Overview of crystals that contain europium with calculated maximum atomic spin moment and volume per atom

We calculate the maximum atomic spin moment and volume per atom of 7 crystals that contain europium with PBEsol, using the unnamed code, and collect the values in the table below. We take the mean atomic mass from the formula, not from the calculations.

| crystal | max. spin moment of an atom (μB) | mean atomic mass (u) | volume per atom (Å³) |
|---|---|---|---|
| KEuHfMoO6 (F-43m) | 6.68 | 56.1 | 12.845 |
| EuSn3 (Cu3Au type) | 6.69 | 127.0 | 25.677 |
| EuAlGe (P-6m2) | 6.71 | 83.9 | 22.205 |
| Ca2Eu2As2O (Cmm2) | 6.77 | 78.6 | 23.256 |
| CsEuGa4H4 (P2/m) | 6.47 | 56.8 | 16.994 |
| KEuHfNbO6 (P4/nmm) | 6.67 | 55.8 | 13.243 |
| Eu3Zn6AsP5 (P31m) | 6.68 | 71.9 | 19.125 |

The maximum atomic spin moment ranges from 6.47 μB for CsEuGa4H4 to 6.77 μB for Ca2Eu2As2O. Where the mean atomic mass is higher, the maximum atomic spin moment is mostly larger too. Counter to this tendency, the maximum atomic spin moment of EuSn3 (6.69 μB) is smaller than that of Ca2Eu2As2O (6.77 μB), even though the mean atomic mass of EuSn3 is higher (127.0 u vs 78.6 u). Some of the crystals here exist only on paper, and calculations like these do not tell which of them can be made.